I have now computed band gaps for 21 crystals that contain strontium with HSE06, running the unnamed code, and the results are collected in the following table. All structures were relaxed beforehand with PBEsol, and I kept them fixed for the calculations reported here. The mean atomic mass column is taken from the formulas and not from any of the runs.

| crystal | band gap (eV) | mean atomic mass (u) |
|---|---|---|
| BaSrHf2O6 (P4/mmm) | 5.291 | 67.8 |
| BaSrZrHfO6 (F-43m) | 5.016 | 59.1 |
| Sr3LiAsO6 (R-3c) | 4.756 | 40.1 |
| Sr2ZrO4 (I4/mmm) | 4.727 | 47.2 |
| Sr3TaIn3Si2O14 (P321) | 4.676 | 46.5 |
| Sr2SnO4 (I4/mmm) | 4.491 | 51.1 |
| Sr2HfTiO6 (P4/mmm) | 4.040 | 49.8 |
| BaSrZrTiO6 (P4_2/m) | 4.002 | 46.0 |
| BaSrHfTiO6 (Pmmm) | 3.925 | 54.7 |
| SrBiIO2 (Cmcm) | 3.816 | 91.1 |
| SrCaTi2O6 (Amm2) | 3.634 | 31.9 |
| Sr2MgMoO6 (I4/m) | 3.568 | 39.1 |
| SrTiO3 (I4/mcm) | 3.473 | 36.7 |
| SrMgMoPbO6 (I-4) | 3.075 | 51.1 |
| SrTi2SnO6 (Amm2) | 2.740 | 39.8 |
| Sr3P2 (P-3m1) | 1.180 | 65.0 |
| Sr3As2 (Immm) | 0.614 | 82.5 |
| SrCoTeO (Cmcm) | 0.000 | 72.5 |
| Sr2RuPbO6 (I4/m) | 0.000 | 58.0 |
| SrPdAs (P6_3/mmc) | 0.000 | 89.7 |
| SrHfTi2O6 (P4/mmm) | 0.000 | 45.8 |

The 18 crystals that contain oxygen have a mean band gap of 3.402 eV, while the others average 0.598 eV. Knowing the band gap of a crystal here tells me little about its mean atomic mass.